### A table of net spin moments per atom for crystals of four elements

For 17 crystals of four elements, the net spin moments per atom given below were calculated with PBE in GPAW. The column of mean atomic mass is fixed by the composition and does not depend on the calculations.

```
crystal             net moment per atom (μB)  mean atomic mass (u)
TaFeNiPt (P4mm)                        0.862                 122.6
TiCoPtMo (F-43m)                       0.197                  99.5
Mn2In8NiCu (P422)                      0.013                  95.9
Mn2NiAuAs2 (R3m)                       1.496                  85.9
In2CoNiCu2 (P-6m2)                     0.123                  79.1
Hf2CoNi3Si4 (C222)                     0.094                  70.4
Fe6Co6NiPt (P4mm)                      2.006                  67.3
HfVCo4Si4 (Cmmm)                       0.109                  57.8
TiFeCoCu (P4mm)                        0.691                  56.5
LiFe6SiGe3 (R3m)                       0.876                  53.5
BaZrFe2O6 (R3)                         0.000                  43.6
VWCl2F6 (Fm-3m)                        0.298                  42.0
VCr4CuS8 (F-43m)                       0.714                  41.4
SrCoCO2 (P4/mmm)                       0.150                  38.1
Ti2NbSnO8 (Imm2)                       0.016                  36.3
BaFe2P2O8 (P-1)                        0.615                  33.8
Mg2Zn2CoO5 (Imm2)                      0.300                  31.8
```

Knowing the net spin moment per atom of a crystal in this set says little about its mean atomic mass. With a net spin moment per atom of 0.862 μB, TaFeNiPt nearly matches LiFe6SiGe3 at 0.876 μB, yet the mean atomic mass differs markedly, 122.6 u against 53.5 u.